Point defects in crystals that contain antimony and their distance to the site's neighbours and change in volume per atom

Below are the distance to the site's neighbours and change in volume per atom of 8 point defects in crystals that contain antimony. All values come from PBEsol calculations run in VASP.

```
crystal       crystal structure                                           defect  mean distance to neighbours (Å)  change in volume (%)
Al4Ga3Sb3As4                R3m                       Sn-doped, cell of 42 atoms                             2.76                 1.396
In4SbAs3                  P-42m  16.7% Se, +3% biaxial strain in the (001) plane                             2.78                 1.213
InSb                      I-4m2  6.25% Sn, +1% biaxial strain in the (001) plane                             2.88                 0.611
AlGaSbAs                   P3m1                       Cd-doped, cell of 48 atoms                             2.68                 0.486
AlGaIn2Sb4                 Pmm2                       Mg-doped, cell of 32 atoms                             2.77                -0.367
Al2GaInSb4                 P3m1                       Cd-doped, cell of 32 atoms                             2.75                -0.696
LiZnSb             half-Heusler                        S-doped, cell of 24 atoms                             2.62                -1.151
Mo3Sb7                    Im-3m                        P-doped, cell of 40 atoms                             2.79                -1.206
```

Among these crystals, Sn-doped Al4Ga3Sb3As4 has the largest change in volume per atom (1.396 %) and P-doped Mo3Sb7 the smallest (-1.206 %). Across these crystals, change in volume per atom does not follow distance to the site's neighbours in any obvious way. With almost equal distances to the site's neighbours, 2.78 Å for In4SbAs3 with 16.7% Se and 2.79 Å for P-doped Mo3Sb7, the two still differ in change in volume per atom: 1.213 % against -1.206 %. Taking the 3 crystals that contain arsenic separately, their mean change in volume per atom is 1.032 %, and that of the others -0.562 %.